For 7 crystals of four elements, the maximum zone-centre phonon frequency without LO shift and formation energy were calculated with HSE06, using the unnamed plane-wave code, and are collected in the table below.

```
crystal     structure  max. phonon at Γ, no LO shift (cm⁻¹)  formation energy (eV/atom)
Li2Al2SeS3         C2                                437.50                     −1.3771
LiAl2AgS4         I-4                                442.31                     −1.1705
Al2CuAsSe2      I-4m2                                410.06                     −0.7366
YGaCO          P6_3mc                                668.83                     −1.4522
BaSrHf2O6        Imm2                                821.46                     −3.4463
Ti2SiGeO8       I-4m2                                988.28                     −2.5914
CdSnAsP           R3m                                336.33                     −0.1358
```

The highest formation energy belongs to CdSnAsP, at −0.1358 eV/atom. The lowest formation energy belongs to BaSrHf2O6, at −3.4463 eV/atom. The maximum zone-centre phonon frequency without LO shift mostly runs against the formation energy: crystals with a higher formation energy generally show a lower maximum zone-centre phonon frequency without LO shift.

Compare LiAl2AgS4 with Li2Al2SeS3: the formation energy is higher for LiAl2AgS4 (−1.1705 eV/atom) than for Li2Al2SeS3 (−1.3771 eV/atom), while the maximum zone-centre phonon frequency without LO shift of LiAl2AgS4 (442.31 cm⁻¹) is higher than that of Li2Al2SeS3 (437.50 cm⁻¹). This is an exception to the tendency. If we take only the 3 crystals that contain oxygen, the mean formation energy is −2.4966 eV/atom. The crystals outside this group give a mean of −0.8550 eV/atom.